We calculate density of states near the Fermi level and volume per atom for 11 crystals of two elements with LDA, running GPAW 26.7.0, and list the results below. The column of mean atomic mass comes from the chemical formula alone.

```
crystal              DOS within 0.2 eV of the Fermi level (states/eV per atom)  volume per atom (Å³)  mean atomic mass (u)
BaHg (CsCl type)                                                          0.66                  33.0                 169.0
GaSe (I4/mmm)                                                             0.24                  19.4                  74.3
TaS2 (P6_3/mmc)                                                           0.75                  18.4                  81.7
HfRh (CsCl type)                                                          0.88                  16.5                 140.7
Hf2Ta3 (C2/m)                                                             1.32                  18.5                 180.0
SrPd2 (cubic Laves)                                                       0.49                  19.0                 100.2
WC (R3m)                                                                  0.42                  10.1                  97.9
Ta3Si (Pm-3n)                                                             1.03                  15.9                 142.7
SiGe2 (fluorite)                                                          0.49                  18.7                  57.8
RuO2 (rutile)                                                             0.56                   9.9                  44.4
ZrZn (CsCl type)                                                          0.29                  17.2                  78.3
```

Among these crystals, Hf2Ta3 shows the highest density of states near the Fermi level (1.32 states/eV per atom), while GaSe shows the lowest (0.24 states/eV per atom). The density of states near the Fermi level and the mean atomic mass tend to rise together here: a higher density of states near the Fermi level usually comes with a higher mean atomic mass.

Compare RuO2 with WC: the density of states near the Fermi level of RuO2 is higher (0.56 states/eV per atom against 0.42 states/eV per atom), and still its mean atomic mass is lower, at 44.4 u against 97.9 u. One more counterexample comes from TaS2 and SrPd2. For density of states near the Fermi level, we get 0.75 states/eV per atom for TaS2 and 0.49 states/eV per atom for SrPd2. For mean atomic mass, we get 81.7 u for TaS2 and 100.2 u for SrPd2. So TaS2 has the higher density of states near the Fermi level but the lower mean atomic mass. Among these crystals, 3 contain tantalum. Their density of states near the Fermi level averages 1.03 states/eV per atom, while the rest average 0.50 states/eV per atom.